Calculated outward shift of the neighbours, defect formation energy and maximum shift of a host atom for point defects in crystals that contain tantalum

Here 9 point defects in crystals that contain tantalum appear with their outward shift of the neighbours, defect formation energy and maximum shift of a host atom, each computed with PET-OMAD-S using UPET 0.3.1.

| crystal | crystal structure | defect | mean outward shift of neighbours (Å) | defect formation energy (eV) | max. shift of a host atom (Å) |
|---|---|---|---|---|---|
| HfTaN2 | P-6m2 | Hf-on-Ta antisite, cell of 36 atoms | 0.0 | −1.238 | 0.04 |
| TaNbN2 | Cm | Ta-on-Nb antisite (site 2 of 2), cell of 24 atoms | 0.0 | −0.020 | 0.02 |
| TaMo2N3 | Pmm2 | Mo-on-Ta antisite, cell of 24 atoms | 0.0 | 1.698 | 0.01 |
| TaW2N3 | P-6m2 | N vacancy (next to 3 Ta and 3 W), cell of 23 atoms | 0.0 | 2.020 | 0.04 |
| ZrTaSi2 | R-3m | Si vacancy, cell of 27 atoms | 0.0 | 2.153 | 0.14 |
| TaNb3N4 | Pmm2 | N vacancy (next to 5 Nb and 1 Ta), cell of 31 atoms | 0.0 | 2.275 | 0.03 |
| Ta7Nb9 | Pm-3m | Ta vacancy (site 1 of 3), cell of 31 atoms | −0.1 | 2.525 | 0.10 |
| TaSiC2 | P6_3mc | Si-on-C antisite (next to 1 Si and 3 Ta), cell of 32 atoms | 0.3 | 2.712 | 0.69 |
| Ta6CN2 | P312 | N vacancy (site 1 of 2), cell of 26 atoms | 0.0 | 3.705 | 0.01 |

The defect formation energy and the maximum shift of a host atom show no clear relation in this table. The Hf-on-Ta antisite in HfTaN2 shows the lowest defect formation energy, −1.238 eV, and the N vacancy in Ta6CN2 the highest, 3.705 eV.